**Distance to the site's neighbours and maximum gap near the Fermi level of boron-doped crystals**

Here are calculated values for 14 boron-doped crystals, covering distance to the site's neighbours and maximum gap near the Fermi level, obtained with PBEsol using the unnamed code.

| crystal | crystal structure | defect | mean distance to neighbours (Å) | max. gap near the Fermi level (eV) |
|---|---|---|---|---|
| Th2SiGeO8 | I-4m2 | B-doped, cell of 48 atoms | 1.493 | 4.08 |
| SiC | P6_3mc | B-doped, cell of 32 atoms | 1.945 | 1.43 |
| InP | zinc blende | B-doped, cell of 32 atoms | 2.052 | 0.63 |
| ZnS | wurtzite | B-doped, cell of 36 atoms | 1.988 | 2.11 |
| SrSiO3 | C2/c | B-doped, cell of 30 atoms | 1.469 | 4.06 |
| Cu2SiS3 | Cc | B-doped, cell of 36 atoms | 1.959 | 1.33 |
| MgSiO3 | Cmcm | B-doped, cell of 60 atoms | 1.958 | 4.52 |
| GaP | zinc blende | B-doped, cell of 54 atoms | 2.068 | 1.34 |
| Zn3Ga2Se6 | R3 | B-doped, cell of 33 atoms | 2.108 | 0.97 |
| GaN | zinc blende | B-doped, cell of 32 atoms | 1.646 | 1.87 |
| ZnSiP2 | I-42d | B-doped, cell of 32 atoms | 2.015 | 1.14 |
| BeSnAsP | Cc | B-doped, cell of 32 atoms | 2.055 | 0.30 |
| Si3Ge4Sn | I2_12_12_1 | B-doped, cell of 32 atoms | 2.120 | 0.23 |
| ZnBeTe2 | I-42d | B-doped, cell of 32 atoms | 2.404 | 1.08 |

- B-doped ZnBeTe2 has the largest distance to the site's neighbours in the table at 2.404 Å, while B-doped SrSiO3 has the smallest at 1.469 Å.
- Crystals with a larger maximum gap near the Fermi level tend to have a smaller distance to the site's neighbours, though the trend is not strict.
- This does not hold for B-doped ZnBeTe2 and B-doped BeSnAsP: the maximum gap near the Fermi level of B-doped ZnBeTe2 is larger (1.08 eV compared with 0.30 eV), but its distance to the site's neighbours is larger, 2.404 Å against 2.055 Å.
- Taking only the 3 crystals that contain oxygen, the average distance to the site's neighbours is 1.640 Å, compared with 2.033 Å for those that do not.